We calculated densities for 15 crystals that contain magnesium with PW91, using SIESTA, and put the results in the table below. The mean atomic mass is fixed by the formula alone and isn't an output of the calculations.

| crystal | structure | density (g/cm³) | mean atomic mass (u) |
|---|---|---|---|
| MgHfHg6 | P-6m2 | 14.4 | 176 |
| Mg5Pb | R32 | 3.8 | 55 |
| Mg3Sb2 | Pn-3m | 3.5 | 63 |
| Mg5Zn3Se8 | R3m | 4.8 | 59 |
| MgO | P4_2/mnm | 2.6 | 20 |
| Mg3ZnS4 | P3m1 | 2.4 | 33 |
| Mg5Au | R32 | 4.3 | 53 |
| Mg5Zn3S8 | R3m | 3.4 | 36 |
| MgPb2TeSe2 | Imm2 | 6.8 | 121 |
| Mg6ZnSe7 | R-3m | 4.3 | 55 |
| Mg2Zn2HgO5 | R3m | 5.7 | 46 |
| MgHf4ZnI2N6 | I4/mmm | 8.9 | 82 |
| Mg3Hg2SeS4 | R3m | 4.5 | 68 |
| Mg5SeS4 | R3m | 2.2 | 33 |
| Mg2SeS | P3m1 | 2.6 | 40 |

There's a general trend here: the higher the mean atomic mass, the higher the density, more or less. Mg3Sb2 and Mg2Zn2HgO5 don't follow the trend. The mean atomic mass of Mg3Sb2 is 63 u, that of Mg2Zn2HgO5 46 u, yet Mg3Sb2 has the lower density: 3.5 g/cm³ against 5.7 g/cm³. Even though the atoms of Mg3Sb2 are heavier, it is the less dense of the two, because they take up more room: 30.13 Å³ per atom against 13.36 Å³ for Mg2Zn2HgO5. If you split off the 3 crystals that contain mercury, their average density is 8.2 g/cm³, compared with 4.1 g/cm³ for the others.